We ran MACE-MPA-0 calculations in MACE 0.3.16 for 13 crystals that contain copper. The table gives the resulting Young's modulus and transverse speed of sound for each of them.

| crystal | Young's modulus (GPa) | transverse speed of sound (km/s) |
|---|---|---|
| Co3Cu (P4/mmm) | 222 | 3.11 |
| Co2Cu (C2/m) | 184 | 2.81 |
| CoNiCu2 (Pmmm) | 179 | 2.78 |
| Fe3Co2Cu7 (P-4m2) | 159 | 2.67 |
| AlGa2Cu3O6 (C2/m) | 157 | 3.25 |
| AlCuPt (P3m1) | 131 | 2.10 |
| V7Cu (I4/mmm) | 126 | 2.63 |
| Nb3Co2Cu (P4/mmm) | 123 | 2.27 |
| Mg2InCuS4 (I-42m) | 59 | 2.60 |
| CuPdSnBi (P3m1) | 58 | 1.48 |
| MgZnAlCuTe4 (I-4) | 47 | 1.94 |
| ZnCoCu4Pb2Se8 (Amm2) | 32 | 1.38 |
| InCu3O2 (Cmme) | 21 | 1.12 |

Looking at the Young's modulus column, the values range from 21 GPa for InCu3O2 up to 222 GPa for Co3Cu. On the whole, a higher Young's modulus tends to come with a higher transverse speed of sound. An exception: Co2Cu has a Young's modulus of 184 GPa and AlGa2Cu3O6 one of 157 GPa, so the Young's modulus of Co2Cu is higher. Even so, the transverse speed of sound of Co2Cu (2.81 km/s) is lower than that of AlGa2Cu3O6 (3.25 km/s). Among the entries, 6 crystals contain cobalt. Their Young's modulus averages 150 GPa, and that of the other crystals 86 GPa. Mg2InCuS4 and CuPdSnBi have nearly the same Young's modulus (59 GPa and 58 GPa), but clearly different values of the transverse speed of sound: 2.60 km/s and 1.48 km/s.